Here are calculated values for 9 crystals of space group P4mm that contain copper, covering net spin moment per atom, volume per atom and density, obtained with PBEsol using the unnamed plane-wave code. Calculations like these do not tell us whether all of these crystals can actually be made, and some of them exist only on paper.

| crystal | net moment per atom (μB) | volume per atom (Å³) | density (g/cm³) |
|---|---|---|---|
| Fe2Co3Cu3 | 1.230 | 10.972 | 9.06 |
| Mn2Ni3Cu3 | 1.127 | 11.337 | 8.73 |
| GaCoCuRu | 0.440 | 12.125 | 10.04 |
| AlCoCuRu | 0.401 | 12.053 | 8.63 |
| Co3Cu3Sb2 | 0.308 | 13.091 | 9.69 |
| Co2NiCu8Ag4Rh | 0.190 | 12.698 | 9.97 |
| Al3CoCuPt | 0.081 | 12.831 | 8.60 |
| AlCoCu2 | 0.052 | 11.476 | 7.71 |
| Ti2Al5Cu2Rh5 | 0.011 | 13.425 | 7.71 |

- The net spin moment per atom is largest for Fe2Co3Cu3, at 1.230 μB, and smallest for Ti2Al5Cu2Rh5, at 0.011 μB.
- On the whole, a larger net spin moment per atom goes along with a smaller volume per atom in this set.
- One pair that goes against the trend is Co3Cu3Sb2 and AlCoCu2. The net spin moment per atom is 0.308 μB for Co3Cu3Sb2 and 0.052 μB for AlCoCu2, while the volume per atom is 13.091 Å³ and 11.476 Å³, so the volume per atom of Co3Cu3Sb2 is larger despite its larger net spin moment per atom.